### Point defects in crystals that contain aluminium: gap between filled and empty levels and defect formation energy

The table below lists the gap between filled and empty levels and defect formation energy of 8 point defects in crystals that contain aluminium, calculated with PBEsol in VASP 6.6.1.

| crystal | crystal structure | defect | gap between filled and empty levels (eV) | defect formation energy (eV) |
|---|---|---|---|---|
| AlIn6As7 | I-4m2 | As interstitial, cell of 29 atoms | 0.00 | 2.484 |
| Al4GaSb2As3 | Imm2 | Al interstitial, cell of 31 atoms | 0.00 | 2.207 |
| Al2GaIn2P5 | Cm | P-on-In antisite (site 2 of 2), cell of 30 atoms | 0.53 | 2.058 |
| Al2PN | R3m | Al vacancy (3-fold site), cell of 27 atoms | 0.00 | 2.927 |
| InAlSb2 | Pmn2_1 | Sb-on-Al antisite, cell of 32 atoms | 0.09 | 1.415 |
| Al4As3P | Pmm2 | As-on-Al antisite (next to 2 As and 2 P), cell of 32 atoms | 0.24 | 2.335 |
| Ga3AlAs4 | Cm | As-on-Ga antisite (site 2 of 3), +1% biaxial strain in the (001) plane, cell of 32 atoms | 0.40 | 1.948 |
| Al3GaBiSb3 | Pmm2 | Sb-on-Bi antisite, cell of 32 atoms | 0.47 | -0.458 |

There was a general trend in the table for the gap between filled and empty levels to be smaller when the defect formation energy was higher. The P-on-In antisite in Al2GaIn2P5 and the Sb-on-Al antisite in InAlSb2 went against the tendency. The defect formation energy was higher for the P-on-In antisite in Al2GaIn2P5 (2.058 eV) than for the Sb-on-Al antisite in InAlSb2 (1.415 eV), while the gap between filled and empty levels of the P-on-In antisite in Al2GaIn2P5 (0.53 eV) was larger than that of the Sb-on-Al antisite in InAlSb2 (0.09 eV). We split the table into the 4 crystals that contain gallium and the rest. Their mean gaps between filled and empty levels were 0.35 eV and 0.08 eV.

Each defect was neutral, and atoms were exchanged with the pure elements in computing its energy.